**Calculated minimum direct gap, density, formation energy and mean nearest-neighbour distance of crystals that contain zirconium**

Calculations with PBE in Quantum ESPRESSO 7.5 gave the minimum direct gap, density, formation energy and mean nearest-neighbour distance of 7 crystals that contain zirconium. The table shows the results.

```
crystal,structure,minimum direct gap (eV),density (g/cm³),formation energy (eV/atom),mean nearest-neighbour distance (Å)
CaZr2PbO6,Pmm2,3.296,5.930,-2.81,2.1145
SrZrTiSnO6,F-43m,2.495,5.503,-2.73,2.1591
ZrTiGe2O6,Pmm2,2.254,4.551,-2.20,1.9555
Mg2ZrSnO6,P4/mmm,1.025,4.375,-1.94,2.1833
ZrAlAg2BO6,R3m,1.022,4.957,-1.92,1.7971
ZrTiS4,P2_1/m,0.625,3.849,-1.34,2.4919
ZrPtSi,half-Heusler,1.878,9.081,-1.03,2.6529
```

The smallest minimum direct gap belongs to ZrTiS4 (0.625 eV). The largest belongs to CaZr2PbO6 (3.296 eV). Crystals with a higher formation energy mostly have a smaller minimum direct gap. An exception is ZrPtSi. Its formation energy of −1.03 eV/atom is higher than the −1.92 eV/atom of ZrAlAg2BO6. Its minimum direct gap of 1.878 eV is larger than the 1.022 eV of ZrAlAg2BO6. The calculations say nothing about whether these crystals can be made. Some of them exist only on paper.